Table below has 13 crystals that contain nickel. Columns: elastic constant C44, Young's modulus and Poisson's ratio. All values calculated with LDA in CP2K.

```
crystal,structure,C44 (GPa),Young's modulus (GPa),Poisson's ratio
NiO,R-3m,109.6,206.34,0.364
NiSi2,fluorite,79.7,150.85,0.351
ZrNi3,Cu3Au type,85.4,207.68,0.339
Co2NiTe4,spinel,41.5,116.74,0.317
NiGe2,fluorite,36.5,96.96,0.374
NiTe2,Pa-3,38.8,108.20,0.313
Ni2Sn,P6_3/mmc,32.7,120.38,0.393
InNi,CsCl type,72.8,124.80,0.366
TiZnNi2,Heusler,105.3,157.21,0.371
Ni3Si,Cu3Au type,153.2,323.63,0.296
InNiSb,half-Heusler,31.2,99.07,0.343
Al2Ni,antifluorite,55.4,150.85,0.307
NiSe,rock salt,75.2,113.56,0.369
```

Most crystals here follow one pattern. The higher the Young's modulus, the higher the elastic constant C44. A few break it. One case that does not fit: Ni2Sn against NiTe2. The Young's modulus of Ni2Sn is higher (120.38 GPa against 108.20 GPa). Its elastic constant C44 is lower (32.7 GPa against 38.8 GPa). Al2Ni and NiSe are another exception. Al2Ni has the higher Young's modulus (150.85 GPa against 113.56 GPa), but its elastic constant C44 is lower (55.4 GPa against 75.2 GPa). Ni3Si has the highest elastic constant C44 in the table, 153.2 GPa. InNiSb has the lowest, 31.2 GPa.